The density of states near the Fermi level, mean nearest-neighbour distance and maximum atomic spin moment shown in the table for 8 crystals of space group C2/m are not measured but computed, using PBEsol as implemented in VASP 6.6.1. Whether all of these crystals can be made is not something calculations of this kind can show, and a number of them exist only on paper.

```
crystal    DOS within 0.2 eV of the Fermi level (states/eV per atom)  mean nearest-neighbour distance (Å)  max. spin moment of an atom (μB)
Zn4Fe3                                                         0.609                               2.5515                              2.24
CoNi2Pt3                                                       1.243                               2.5977                              1.92
Co2PdPt                                                        1.066                               2.6037                              1.86
Co5Ir                                                          1.375                               2.4447                              1.75
Sr2HfRuO6                                                      0.268                               2.0969                              1.38
Sr2RuSnO6                                                      0.488                               2.0933                              1.37
Li2VNiS4                                                       0.558                               2.3546                              1.12
Ni3Cu4                                                         0.809                               2.4586                              0.09
```

Of all the crystals in the table, Co2PdPt has the largest mean nearest-neighbour distance, at 2.6037 Å, whereas Sr2RuSnO6 has the smallest mean nearest-neighbour distance, at 2.0933 Å. If we order the crystals by mean nearest-neighbour distance, we see that those with a larger mean nearest-neighbour distance mostly also have a higher density of states near the Fermi level, though not in every case. A counterexample is provided by Zn4Fe3, whose mean nearest-neighbour distance of 2.5515 Å is larger than the 2.4447 Å of Co5Ir, while its density of states near the Fermi level (0.609 states/eV per atom) is nevertheless lower than the 1.375 states/eV per atom of Co5Ir. Although Co5Ir and Ni3Cu4 hardly differ in mean nearest-neighbour distance (2.4447 Å and 2.4586 Å), they are clearly apart in density of states near the Fermi level, the values being 1.375 states/eV per atom for Co5Ir and 0.809 states/eV per atom for Ni3Cu4.